Calculations with r2SCAN+D3(BJ), performed in VASP, provide the effective electron mass and minimum direct gap of the 6 crystals that contain magnesium shown below. For the relaxation of the structures, which was done first, PBE+D3(BJ) was used. Values of the mean atomic mass come from the chemical formula alone and are not outputs of the calculations.

\begin{tabular}{lrrrr}
\hline
crystal & structure & mean atomic mass (u) & electron mass (mₑ) & minimum direct gap (eV) \\
\hline
Mg2SnBr6 & C2/m & 71.86 & 1.169 & 3.188 \\
MgPbI2Br2 & Pmm2 & 107.52 & 1.008 & 2.917 \\
MgSn3O4 & P4mm & 55.55 & 0.430 & 2.117 \\
Mg3ZnO4 & P4mm & 25.29 & 0.338 & 1.895 \\
MgZnH4O4 & P2/m & 15.77 & 0.393 & 3.826 \\
Mg3Ga2Cl2O5 & I4/mmm & 30.27 & 0.473 & 2.828 \\
\hline
\end{tabular}

Of the crystals listed, Mg2SnBr6 has the largest effective electron mass, at 1.169 mₑ, and Mg3ZnO4 has the smallest, at 0.338 mₑ. As a rule, though with some exceptions, the effective electron mass is larger for crystals whose mean atomic mass is higher. Against this tendency, the effective electron mass of MgPbI2Br2 is smaller than that of Mg2SnBr6, 1.008 mₑ as opposed to 1.169 mₑ, even though MgPbI2Br2 has the higher mean atomic mass of the two (107.52 u as opposed to 71.86 u).